For 11 point defects in crystals that contain nitrogen, the defect formation energy, outward shift of the neighbours and maximum shift of a host atom were calculated with PET-OMat-S, using UPET, and are listed in the table.

```json
[
  {"crystal": "ScAlN2", "crystal structure": "P4/mmm", "defect": "Al vacancy, cell of 31 atoms", "defect formation energy (eV)": 5.836, "mean outward shift of neighbours (Å)": 0.2, "max. shift of a host atom (Å)": 0.25},
  {"crystal": "Y2AlGa2InN6", "crystal structure": "P1", "defect": "Y vacancy (site 1 of 2), cell of 35 atoms", "defect formation energy (eV)": 8.505, "mean outward shift of neighbours (Å)": 0.2, "max. shift of a host atom (Å)": 0.32},
  {"crystal": "Al2GaN3", "crystal structure": "P-3m1", "defect": "Al-on-N antisite (next to 6 Al), cell of 24 atoms", "defect formation energy (eV)": 13.377, "mean outward shift of neighbours (Å)": 0.2, "max. shift of a host atom (Å)": 0.18},
  {"crystal": "AlGaIn2N4", "crystal structure": "P3m1", "defect": "In-on-Ga antisite (site 2 of 2), cell of 48 atoms", "defect formation energy (eV)": 0.921, "mean outward shift of neighbours (Å)": 0.2, "max. shift of a host atom (Å)": 0.17},
  {"crystal": "ZrHfTi2N4", "crystal structure": "Pmm2", "defect": "Zr vacancy, cell of 31 atoms", "defect formation energy (eV)": 3.433, "mean outward shift of neighbours (Å)": 0.1, "max. shift of a host atom (Å)": 0.08},
  {"crystal": "Si3Ge3N8", "crystal structure": "Imm2", "defect": "Ge-on-Si antisite (6-fold site), cell of 28 atoms", "defect formation energy (eV)": 2.581, "mean outward shift of neighbours (Å)": 0.1, "max. shift of a host atom (Å)": 0.08},
  {"crystal": "Nb2CN", "crystal structure": "Imm2", "defect": "N-on-C antisite, cell of 32 atoms", "defect formation energy (eV)": -2.031, "mean outward shift of neighbours (Å)": 0.0, "max. shift of a host atom (Å)": 0.01},
  {"crystal": "Ga3AlN4", "crystal structure": "Cm", "defect": "N vacancy (site 3 of 4), cell of 31 atoms", "defect formation energy (eV)": 3.248, "mean outward shift of neighbours (Å)": 0.0, "max. shift of a host atom (Å)": 0.10},
  {"crystal": "VMoN2", "crystal structure": "P6_3/mmc", "defect": "V-on-Mo antisite, cell of 32 atoms", "defect formation energy (eV)": -1.157, "mean outward shift of neighbours (Å)": 0.0, "max. shift of a host atom (Å)": 0.03},
  {"crystal": "GaAl3N4", "crystal structure": "Cm", "defect": "N vacancy (site 6 of 8), cell of 31 atoms", "defect formation energy (eV)": 4.131, "mean outward shift of neighbours (Å)": 0.0, "max. shift of a host atom (Å)": 0.15},
  {"crystal": "AlGaInN3", "crystal structure": "Cm", "defect": "N vacancy (next to 1 Ga and 3 In), cell of 35 atoms", "defect formation energy (eV)": 0.995, "mean outward shift of neighbours (Å)": -0.1, "max. shift of a host atom (Å)": 0.18}
]
```

Of all entries, the N-on-C antisite in Nb2CN shows the lowest defect formation energy, -2.031 eV, while the Al-on-N antisite in Al2GaN3 shows the highest, 13.377 eV. Crystals with a larger maximum shift of a host atom tend to have a higher defect formation energy as well. One exception is the In-on-Ga antisite in AlGaIn2N4. Its maximum shift of a host atom of 0.17 Å is larger than the 0.08 Å of the Zr vacancy in ZrHfTi2N4, but its defect formation energy, 0.921 eV, is lower than that of the Zr vacancy in ZrHfTi2N4, 3.433 eV. The same kind of exception appears for the N vacancy in AlGaInN3 and the N vacancy in GaAl3N4. Of the two, the N vacancy in AlGaInN3 has the larger maximum shift of a host atom, 0.18 Å against 0.15 Å, but its defect formation energy is lower: 0.995 eV against 4.131 eV for the N vacancy in GaAl3N4. Of the crystals listed, 7 contain aluminium. Their mean defect formation energy is 5.288 eV, compared with 0.706 eV for the others.

The energies refer to neutral defects, formed by exchanging atoms with the pure elements.